**Calculated lattice parameter a and band gap for crystals of space group R3 that contain lead**

For 6 crystals of space group R3 that contain lead, the lattice parameter a and band gap were calculated with PBEsol using the unnamed code, and the results are given below.

| crystal | a (Å) | band gap (eV) |
|---|---|---|
| TiZn2PbO6 | 5.26 | 1.6 |
| PbSb2O6 | 5.62 | 1.0 |
| Ce2SnPbO6 | 6.18 | 1.3 |
| Ru4Si3Pb | 6.75 | 0.0 |
| SrAl3Ge3Pb2H3 | 7.30 | 0.0 |
| Sr2Al3Ge3PbH3 | 7.31 | 0.3 |

The 3 crystals that contain oxygen had a mean band gap of 1.3 eV, the others one of 0.1 eV. As a tendency, the lattice parameter a was smaller for crystals with a larger band gap. Sr2Al3Ge3PbH3 was an exception when compared with Ru4Si3Pb. Its band gap was larger, 0.3 eV against 0.0 eV, and yet its lattice parameter a was larger, 7.31 Å against 6.75 Å.